# Worked example with films with (001) faces: surface energy and mean nearest-neighbour distance

In this example, UPET and PET-OMat-S were used to calculate the surface energy and mean nearest-neighbour distance for 9 films with (001) faces, and the results are collected in the table below.

| crystal | crystal structure | film | surface energy (J/m²) | mean nearest-neighbour distance (Å) |
|---|---|---|---|---|
| Al(001) | fcc | 10.1 Å | 0.90 | 2.8533 |
| TaW2(001) | Fmmm | 6.7 Å | 3.23 | 2.7454 |
| ScAg2(001) | I4/mmm | 4.5 Å | 1.09 | 2.9565 |
| LuBi(001) | rock salt | 9.2 Å | 0.46 | 3.0662 |
| La(001) | fcc | 10.3 Å | 0.60 | 3.6655 |
| HfC(001) | rock salt | 16.3 Å | 1.72 | 2.2859 |
| Fe(001) | bcc | 5.6 Å | 2.65 | 2.4467 |
| ZrN(001) | rock salt | 15.9 Å | 1.17 | 2.2492 |
| TaB(001) | rock salt | 9.2 Å | 2.06 | 2.2525 |

The highest surface energy belongs to TaW2(001), at 3.23 J/m². At the other end sits LuBi(001), whose surface energy of 0.46 J/m² is the lowest in the table. Next, compare surface energy and mean nearest-neighbour distance. In this table, a higher surface energy usually goes along with a smaller mean nearest-neighbour distance. Looking closely, TaW2(001) and ZrN(001) do not fit the pattern. The surface energy is 3.23 J/m² for TaW2(001) and 1.17 J/m² for ZrN(001), while the mean nearest-neighbour distance is 2.7454 Å for TaW2(001) and 2.2492 Å for ZrN(001), so the mean nearest-neighbour distance of TaW2(001) is larger.